Calculations with r2SCAN in VASP 6.6.1 give the maximum gap near the Fermi level and outward shift of the neighbours of the 11 point defects in crystals that contain gallium shown in the table.

| crystal | crystal structure | defect | max. gap near the Fermi level (eV) | mean outward shift of neighbours (Å) |
|---|---|---|---|---|
| MgScGaO4 | R3m | Sc-on-Mg antisite, cell of 28 atoms | 3.7 | 0.01 |
| MgGaInO4 | R3m | In-on-Ga antisite, cell of 28 atoms | 2.6 | 0.13 |
| GaSe | – | Ga vacancy, sheet, cell of 35 atoms | 1.1 | -0.60 |
| GaBP2 | R3m | B vacancy, cell of 27 atoms | 0.9 | -0.32 |
| Al2Ga4As3P3 | Pm | Ga-on-As antisite (site 2 of 3), cell of 24 atoms | 0.5 | 0.02 |
| Ga5In3N8 | P3m1 | In-on-Ga antisite (site 5 of 5), cell of 48 atoms | 0.5 | 0.16 |
| Ga3InN4 | P3m1 | Ga vacancy (site 3 of 3), cell of 31 atoms | 0.3 | 0.22 |
| Al2GaSbAs2 | P3m1 | Ga-on-Al antisite (next to 1 As and 3 Sb), cell of 24 atoms | 0.3 | -0.01 |
| AlGaIn3As5 | R3m | As vacancy (next to 1 Al and 3 In), cell of 29 atoms | 0.3 | -0.30 |
| YSc4GaN6 | P2/m | N vacancy (site 3 of 4), cell of 23 atoms | 0.3 | 0.07 |
| GaSb | wurtzite | Ga-on-Sb antisite, cell of 36 atoms | 0.2 | -0.17 |

The outward shift of the neighbours of these crystals shows no clear dependence on their maximum gap near the Fermi level.